I ran 11 point defects in crystals that contain cobalt through Quantum ESPRESSO at the PBEsol level. The table gives their density of states near the Fermi level and substitution energy.

| crystal | crystal structure | defect | DOS within 0.4 eV of the Fermi level (states/eV per atom) | substitution energy (eV) |
|---|---|---|---|---|
| CoNi3Si8 | Cmmm | Au-doped, cell of 24 atoms | 0.3 | 2.55 |
| CoNi2Si6 | Immm | Sb-doped, cell of 36 atoms | 0.2 | 2.12 |
| Ti3Co3Si2Ge | P-6 | Sb-doped, cell of 27 atoms | 0.8 | 1.61 |
| Co9S8 | Fm-3m | Cu-doped, cell of 34 atoms | 0.5 | 1.53 |
| CoNiSi4 | Pmmn | Ru-doped, cell of 24 atoms | 0.2 | 0.77 |
| La2MnCoSi2 | P-4m2 | Ca-doped, cell of 24 atoms | 0.9 | 0.56 |
| CoSi2 | I4/mmm | Al-doped, −0.8% biaxial strain in the (001) plane, cell of 24 atoms | 0.4 | 0.40 |
| TiCo2 | cubic Laves | Ni-doped, cell of 24 atoms | 1.4 | -0.03 |
| ScZrCo4 | F-43m | Pd-doped, cell of 24 atoms | 1.2 | -0.09 |
| Co3Mo | P6_3/mmc | W-doped, cell of 24 atoms | 0.9 | -0.13 |
| Co | hcp | Pt-doped, cell of 36 atoms | 0.9 | -0.14 |

If you sort by substitution energy, the density of states near the Fermi level mostly drops as you go. A higher substitution energy tends to mean a lower density of states near the Fermi level. Pt-doped Co and Ni-doped TiCo2 are a counterexample. With -0.03 eV against -0.14 eV, Ni-doped TiCo2 has the higher substitution energy. But its density of states near the Fermi level is higher: 1.4 states/eV per atom, against 0.9 states/eV per atom for Pt-doped Co.

Another case is Sb-doped Ti3Co3Si2Ge against Ru-doped CoNiSi4. With 1.61 eV against 0.77 eV, Sb-doped Ti3Co3Si2Ge has the higher substitution energy. Even so, its density of states near the Fermi level is higher: 0.8 states/eV per atom for Sb-doped Ti3Co3Si2Ge and 0.2 states/eV per atom for Ru-doped CoNiSi4. The mean substitution energy is 1.81 eV for the 3 crystals that contain nickel. For all others it is 0.46 eV. These are neutral defects. Their energies count atoms as exchanged with the pure elements.